This table holds effective electron mass, band gap and effective hole mass for 16 crystals of four elements. The values come from LDA calculations run in CP2K. These calculations start from structures that had already been relaxed with PBEsol. The column for mean atomic mass is taken from the formula, not from the calculations.

| crystal | structure | mean atomic mass (u) | electron mass (mₑ) | band gap (eV) | hole mass (mₑ) |
|---|---|---|---|---|---|
| Sc2Al3BN6 | Cm | 22 | 1.28 | 2.81 | 3.948 |
| AlGa4BN6 | P3m1 | 33 | 0.28 | 2.51 | 0.562 |
| Al3Ga3In2N8 | Pm | 39 | 0.19 | 1.17 | 0.610 |
| Y3Al2InN6 | Cm | 43 | 0.26 | 1.41 | 0.696 |
| YGa2InO6 | P-3m1 | 44 | 0.29 | 1.81 | 1.934 |
| YScIn2O6 | R3 | 46 | 0.33 | 2.63 | 1.498 |
| Mg6Te2SeS3 | P3m1 | 48 | 0.20 | 1.08 | 0.458 |
| Cd4SiGeO8 | P3m1 | 48 | 0.25 | 0.89 | 1.357 |
| AlGaIn3N5 | Cm | 51 | 0.11 | 0.39 | 0.658 |
| CdHBrO | P6_3mc | 52 | 0.23 | 1.37 | 1.030 |
| ScAlBi2O6 | R3m | 59 | 0.38 | 2.34 | 1.544 |
| ScGa2In3P6 | Cm | 60 | 0.11 | 0.82 | 0.235 |
| Ti2AlNi2Sb | R3m | 60 | 0.89 | 0.51 | 0.817 |
| Ga5SbAs2P2 | Cm | 68 | 0.04 | 0.34 | 0.076 |
| In4TeSeS2 | Pm | 91 | 0.24 | 0.39 | 0.345 |
| Cs4IClF2 | P4/mnc | 91 | 0.57 | 3.60 | 0.971 |

Of all entries, Cs4IClF2 has the largest band gap (3.60 eV) and Ga5SbAs2P2 the smallest band gap (0.34 eV). Crystals with a larger effective electron mass mostly have a larger band gap as well. Ti2AlNi2Sb and Y3Al2InN6 go against this. The effective electron mass is 0.89 mₑ for Ti2AlNi2Sb and 0.26 mₑ for Y3Al2InN6, while the band gap is 0.51 eV for Ti2AlNi2Sb and 1.41 eV for Y3Al2InN6, so Ti2AlNi2Sb has the smaller band gap despite its larger effective electron mass.